Below: work function, net spin moment per atom and density of states near the Fermi level for 10 films with (110) faces, as calculated with r2SCAN in the unnamed plane-wave code. Before these runs, the structures had been relaxed using PBE.

```
crystal,crystal structure,film,work function (eV),net moment per atom (μB),DOS within 0.2 eV of the Fermi level (states/eV per atom)
FeCo(110),–,"10 Å, Fe at the surface",4.9,2.38,0.4
FeCo3B2(110),Fmm2,3.6 Å,4.3,1.15,0.4
Ga2Fe3Co5(110),–,"10 Å, Ga at the surface",4.6,1.64,0.3
AlFeCo2(110),–,"8 Å, Al at the surface",4.7,1.41,0.3
FeHgPt2(110),P4/mmm,6.1 Å,4.8,0.99,0.6
Ni2PdPt(110),Pmmm,8.7 Å,4.8,0.67,0.9
FeCoPd2(110),Pmmm,6.6 Å,4.7,1.52,0.6
Hf2Fe3Co5(110),–,"10 Å, Hf at the surface",3.8,1.48,0.4
GdScSi2(110),Amm2,8.4 Å,3.6,1.87,0.6
Fe5Ni4Pt(110),Pmmm,6.3 Å,4.9,1.82,0.8
```

At the top of the range for net spin moment per atom stood FeCo(110) with 2.38 μB, and at the bottom stood Ni2PdPt(110) with 0.67 μB. The net spin moment per atom and the density of states near the Fermi level did not follow each other in any clear way here.